We look at 12 films with (0001) faces in this table. The electron affinity, ionisation energy and minimum direct gap were calculated with HSE06@PBE, using GPAW. The structures used here come from an earlier relaxation with PBE.

| crystal | crystal structure | film | electron affinity (eV) | ionisation energy (eV) | minimum direct gap (eV) |
|---|---|---|---|---|---|
| Y2O3(0001) | R-3c | 12.7 Å | 0.96 | 4.7 | 3.82 |
| In2Rh4S9(0001) | – | 8 Å, In at the surface | 4.05 | 6.1 | 2.06 |
| Ga3InO6(0001) | – | 9 Å, In at the surface | 3.39 | 6.7 | 3.26 |
| Si2SeO3(0001) | – | 7 Å, Se at the surface | 3.70 | 7.1 | 3.45 |
| SiO2(0001) | P3_221 | 9.2 Å | 4.27 | 9.8 | 5.54 |
| Al2O3(0001) | R-3c | 17.5 Å | 1.40 | 7.9 | 6.47 |
| Te(0001) | P3_121 | 6.0 Å | 5.15 | 5.8 | 1.18 |
| Al5In2N7(0001) | – | 15 Å, In at the surface | 2.28 | 3.3 | 1.24 |
| AlGaO3(0001) | R-3 | 17.9 Å | 2.57 | 7.9 | 5.30 |
| MgSiO3(0001) | R-3 | 18.3 Å | 0.89 | 6.5 | 5.77 |
| SrCd2P2(0001) | P-3m1 | 7.3 Å | 3.22 | 4.6 | 1.41 |
| Ge15As2N18(0001) | – | 8 Å, As at the surface | 4.34 | 6.4 | 2.05 |

Of all crystals here, SiO2(0001) has the highest ionisation energy: 9.8 eV. Al5In2N7(0001) has the lowest ionisation energy: 3.3 eV. Compare the minimum direct gap with the ionisation energy. On the whole, a larger minimum direct gap comes with a higher ionisation energy.

Compare Y2O3(0001) with Ge15As2N18(0001). The minimum direct gap is 3.82 eV for Y2O3(0001) and 2.05 eV for Ge15As2N18(0001). By the tendency, you would expect the opposite of what we find: the ionisation energy of Y2O3(0001) is lower, 4.7 eV against 6.4 eV. MgSiO3(0001) and Si2SeO3(0001) are another exception. MgSiO3(0001) has the larger minimum direct gap (5.77 eV against 3.45 eV). Yet its ionisation energy is lower: 6.5 eV against 7.1 eV. The 7 crystals that contain oxygen have a mean ionisation energy of 7.2 eV. For the others the mean is 5.2 eV.